Here are 6 point defects in crystals that contain nickel, and for each one we've got the maximum atomic spin moment and density of states near the Fermi level, computed with PBE using VASP 6.6.1.

| crystal | crystal structure | defect | max. spin moment of an atom (μB) | DOS within 0.4 eV of the Fermi level (states/eV per atom) |
|---|---|---|---|---|
| MnInNi2 | Heusler | In-on-Ni antisite, cell of 32 atoms | 3.58 | 0.65 |
| FeCoNiPt | Pmmm | 25% Au, −1% biaxial strain in the (001) plane | 2.90 | 0.81 |
| Fe4CoNi3 | Cmmm | Ni vacancy (next to 2 Co, 8 Fe and 2 Ni), cell of 31 atoms | 2.69 | 0.95 |
| Fe3Co2Ni | P-3m1 | Li-doped, cell of 36 atoms | 2.76 | 0.96 |
| LaNi5 | P6/mmm | 25% Y | 0.36 | 1.11 |
| Co3Ni2Pt2 | I4/mmm | 25% Ag | 1.80 | 1.30 |

Density of states near the Fermi level and maximum atomic spin moment mostly pull in opposite directions in this table. One exception is Li-doped Fe3Co2Ni against the Ni vacancy in Fe4CoNi3: Li-doped Fe3Co2Ni has the higher density of states near the Fermi level (0.96 states/eV per atom versus 0.95 states/eV per atom), but its maximum atomic spin moment is larger, 2.76 μB versus 2.69 μB. The range of density of states near the Fermi level runs from 0.65 states/eV per atom for the In-on-Ni antisite in MnInNi2 up to 1.30 states/eV per atom for Co3Ni2Pt2 with 25% Ag.